### Calculated formation energy and density of states near the Fermi level, crystals that contain fluorine

Below: formation energy and density of states near the Fermi level for 9 crystals that contain fluorine, as calculated with PBEsol in Quantum ESPRESSO.

<table>
<tr><th>crystal</th><th>structure</th><th>formation energy (eV/atom)</th><th>DOS within 0.2 eV of the Fermi level (states/eV per atom)</th></tr>
<tr><td>Ag4AsF</td><td>R-3m</td><td>-0.182</td><td>0.18</td></tr>
<tr><td>Cs2SeBrF6</td><td>Fm-3m</td><td>-1.972</td><td>0.39</td></tr>
<tr><td>Cs2SBrF6</td><td>Fm-3m</td><td>-1.899</td><td>0.40</td></tr>
<tr><td>Cs2TeBrF6</td><td>Fm-3m</td><td>-2.057</td><td>0.40</td></tr>
<tr><td>Li4CuAsF3</td><td>P6/mmm</td><td>-1.640</td><td>0.44</td></tr>
<tr><td>LiCu2F6</td><td>P321</td><td>-1.751</td><td>0.46</td></tr>
<tr><td>NaFeF3</td><td>Cmcm</td><td>-2.210</td><td>0.71</td></tr>
<tr><td>Cs2InCoF6</td><td>Fm-3m</td><td>-2.249</td><td>0.86</td></tr>
<tr><td>Cs2NbF6</td><td>P-3m1</td><td>-2.995</td><td>1.14</td></tr>
</table>

The density of states near the Fermi level ranged from 0.18 states/eV per atom for Ag4AsF up to 1.14 states/eV per atom for Cs2NbF6. Crystals with a higher density of states near the Fermi level mostly had a lower formation energy.

Against this tendency, the formation energy of Li4CuAsF3 (-1.640 eV/atom) was higher than that of Cs2SeBrF6 (-1.972 eV/atom), even though Li4CuAsF3 had the higher density of states near the Fermi level (0.44 states/eV per atom against 0.39 states/eV per atom). The comparison of LiCu2F6 with Cs2TeBrF6 likewise gave an exception. With 0.46 states/eV per atom, LiCu2F6 had the higher density of states near the Fermi level (0.40 states/eV per atom for Cs2TeBrF6), but its formation energy (-1.751 eV/atom) was higher than that of Cs2TeBrF6 (-2.057 eV/atom). The series Cs2SBrF6 0.40 states/eV per atom, Cs2SeBrF6 0.39 states/eV per atom, Cs2TeBrF6 0.40 states/eV per atom showed no steady rise or fall of the density of states near the Fermi level down the group.